For 14 point defects in crystals that contain zinc, the maximum gap near the Fermi level and change in volume per atom were calculated in the unnamed plane-wave code with r2SCAN+rVV10. The results are tabulated here.

```
crystal	crystal structure	defect	max. gap near the Fermi level (eV)	change in volume (%)
ZnCu2GeS4	I-42m	Cd-doped, cell of 40 atoms	0.79	1.3
ZnHgS2	P3m1	P-doped, cell of 36 atoms	0.46	-0.1
Mg3ZnO4	Pm-3m	Li-doped, cell of 64 atoms	3.55	-0.7
MgZnO2	Pmc2_1	25% Ga	2.24	1.9
InGaZnO4	R3m	Ta-doped, cell of 28 atoms	1.67	1.5
ZnAg2I4	Pmn2_1	Fe-doped, cell of 28 atoms	0.90	0.0
Cu2ZnSnS4	Pmn2_1	In-doped, cell of 32 atoms	0.70	0.0
Zn4SeS3	R3m	Hg-doped, cell of 32 atoms	1.93	1.8
Zn2GaAgSe4	I-42m	Sn-doped, cell of 32 atoms	0.88	2.4
Mg2ZnSe2S	Cmc2_1	Cd-doped, cell of 48 atoms	3.06	1.0
ZnGaNO	Pca2_1	Ti-doped, cell of 32 atoms	1.99	1.5
ZnO	wurtzite	12.5% Al	1.28	-0.1
Zn3Al2Se6	R3	S-doped, cell of 44 atoms	2.41	-0.7
ZnSnO3	R-3	Ta-doped, cell of 40 atoms	2.26	0.9
```

Across these crystals, the change in volume per atom does not follow the maximum gap near the Fermi level in any clear way. Of the listed crystals, 3 contain gallium. Their mean change in volume per atom is 1.8 %, against 0.5 % for the remainder.